Here we look at 13 crystals of space group P-4m2 that contain phosphorus. Their mean nearest-neighbour distance and Debye temperature were calculated with PBEsol, using the unnamed plane-wave code, and are collected in the table.

```
crystal,mean nearest-neighbour distance (Å),elastic Debye temperature (K)
ZrTiCo2P2,2.378,545.49
ZnSiP2,2.289,491.57
Al3AsP2,2.389,468.80
Al3CuP2S2,2.312,456.35
Al2AsP,2.399,442.92
ZnGeP2,2.329,424.32
Al3CuP2Se2,2.371,379.53
Ga2AsP,2.388,377.35
GaInP2,2.439,350.01
Ga3CuP2Se2,2.361,342.58
Ga3CuP2Te2,2.433,302.51
GaIn3As2P2,2.523,282.11
Th2AsPTe2,3.045,239.67
```

On the whole, the mean nearest-neighbour distance decreases as the Debye temperature increases. Check Al2AsP and Ga3CuP2Se2 for yourself. Al2AsP has the higher Debye temperature (442.92 K, against 342.58 K for Ga3CuP2Se2), yet its mean nearest-neighbour distance (2.399 Å) is larger than that of Ga3CuP2Se2 (2.361 Å). Of the crystals in the table, Th2AsPTe2 has the largest mean nearest-neighbour distance, 3.045 Å, and ZnSiP2 the smallest, 2.289 Å.